The table below has 11 crystals that contain copper in it. The columns are elastic constant C33 and Young's modulus. None of it is measured. It all comes from PET-OMat-S runs in UPET.

| crystal | structure | C33 (GPa) | Young's modulus (GPa) |
|---|---|---|---|
| CoNi2Cu | I-4m2 | 240.7 | 202.9 |
| AlCoCu | I4mm | 179.3 | 176.4 |
| Mn2Ni3Cu3 | P4mm | 187.2 | 171.1 |
| Ca3FeCu2O6 | P4/mmm | 165.1 | 147.2 |
| Ta2Cu | P4/mmm | 209.7 | 103.8 |
| NiCu2AuSn2 | I4mm | 127.5 | 90.2 |
| NiCuSbAs | P3m1 | 149.7 | 78.7 |
| ZnCuS2 | P-4m2 | 90.1 | 55.4 |
| TaCu3Se4 | I-42m | 80.3 | 46.5 |
| In4NiCu | I422 | 81.0 | 41.3 |
| CuAgBr2 | R3m | 60.5 | 19.3 |

Put the Young's modulus next to the elastic constant C33. Mostly, when one goes up, so does the other. The trend isn't perfect. Compare AlCoCu with Ta2Cu. Young's modulus: 176.4 GPa and 103.8 GPa. Elastic constant C33: 179.3 GPa and 209.7 GPa. So AlCoCu has the higher Young's modulus, but its elastic constant C33 is lower. For the Young's modulus, the two ends are CoNi2Cu at 202.9 GPa and CuAgBr2 at 19.3 GPa.